Surface energy and minimum direct gap of films with (110) faces that contain sulfur

The table lists the surface energy and minimum direct gap of 11 films with (110) faces that contain sulfur. All values were calculated with PBE in VASP 6.6.1.

| crystal | crystal structure | film | surface energy (J/m²) | minimum direct gap (eV) |
|---|---|---|---|---|
| MgSnS2(110) | P4/mmm | 5.6 Å | 0.14 | 1.518 |
| ZnS(110) | zinc blende | 5.8 Å | 0.45 | 2.431 |
| CuBS2(110) | I-42d | 3.6 Å | 0.13 | 2.134 |
| LaSO(110) | Cmce | 10.9 Å | 0.81 | 1.937 |
| SnPb2S3(110) | I4/mmm | 6.0 Å | 0.07 | 1.448 |
| AlCuS2(110) | I-42d | 3.8 Å | 0.38 | 2.786 |
| InAgS2(110) | I-42d | 6.3 Å | 0.34 | 1.493 |
| ZrSeS(110) | Imma | 8.0 Å | 0.42 | 0.483 |
| TiS2(110) | Pca2_1 | 12.7 Å | 0.25 | 0.567 |
| SnS2(110) | Fd-3m | 7.9 Å | 0.29 | 0.978 |
| HfSnS4(110) | Imma | 10.4 Å | 0.32 | 1.061 |

Sorting these crystals by minimum direct gap gives no clear pattern in the surface energy.